This page collects density of states near the Fermi level and work function for 17 films with (010) faces. All values come from PBE calculations in CP2K 2026.2. All structures come from a prior relaxation with PBEsol.

<table>
<tr><th>crystal</th><th>crystal structure</th><th>film</th><th>DOS within 0.2 eV of the Fermi level (states/eV per atom)</th><th>work function (eV)</th></tr>
<tr><td>TaWSi4(010)</td><td>Cmmm</td><td>12.0 Å</td><td>0.427</td><td>4.396</td></tr>
<tr><td>Ge3Sn3Se4O8(010)</td><td>–</td><td>7 Å, Se at the surface</td><td>0.237</td><td>4.881</td></tr>
<tr><td>Ti2Al3Ru(010)</td><td>–</td><td>12 Å, Ru at the surface</td><td>0.788</td><td>4.416</td></tr>
<tr><td>Ta2VC3(010)</td><td>C2/c</td><td>4.6 Å</td><td>0.545</td><td>4.251</td></tr>
<tr><td>In2AuSn2(010)</td><td>Fmm2</td><td>4.9 Å</td><td>0.499</td><td>4.269</td></tr>
<tr><td>TaWC2(010)</td><td>C2/m</td><td>7.8 Å</td><td>0.443</td><td>4.440</td></tr>
<tr><td>Ba2Si3Ge(010)</td><td>Imm2</td><td>7.1 Å</td><td>0.426</td><td>3.201</td></tr>
<tr><td>MgSb2(010)</td><td>P2_1/m</td><td>4.0 Å</td><td>0.426</td><td>4.382</td></tr>
<tr><td>HfTaNbC3(010)</td><td>Imm2</td><td>9.0 Å</td><td>0.220</td><td>3.599</td></tr>
<tr><td>TiSi(010)</td><td>Pnma</td><td>9.1 Å</td><td>0.577</td><td>3.873</td></tr>
<tr><td>NiPtSiGe(010)</td><td>P2_1/m</td><td>3.5 Å</td><td>0.485</td><td>4.299</td></tr>
<tr><td>MoP2(010)</td><td>Cmc2_1</td><td>11.2 Å</td><td>0.247</td><td>4.905</td></tr>
<tr><td>HfTiN(010)</td><td>Cmmm</td><td>3.7 Å</td><td>1.004</td><td>3.702</td></tr>
<tr><td>MnFe2Ni3B3(010)</td><td>–</td><td>8 Å, Mn at the surface</td><td>0.564</td><td>3.219</td></tr>
<tr><td>ZrTi2N3(010)</td><td>Immm</td><td>8.7 Å</td><td>0.477</td><td>2.615</td></tr>
<tr><td>Ta4VC5(010)</td><td>Immm</td><td>6.6 Å</td><td>0.366</td><td>3.745</td></tr>
<tr><td>TaNbC2(010)</td><td>R-3m</td><td>6.3 Å</td><td>0.413</td><td>4.165</td></tr>
</table>

The density of states near the Fermi level does not follow the work function in any clear way here. With 4.416 eV and 4.440 eV, Ti2Al3Ru(010) and TaWC2(010) hardly differ in work function. Their densities of states near the Fermi level, 0.788 states/eV per atom and 0.443 states/eV per atom, differ clearly.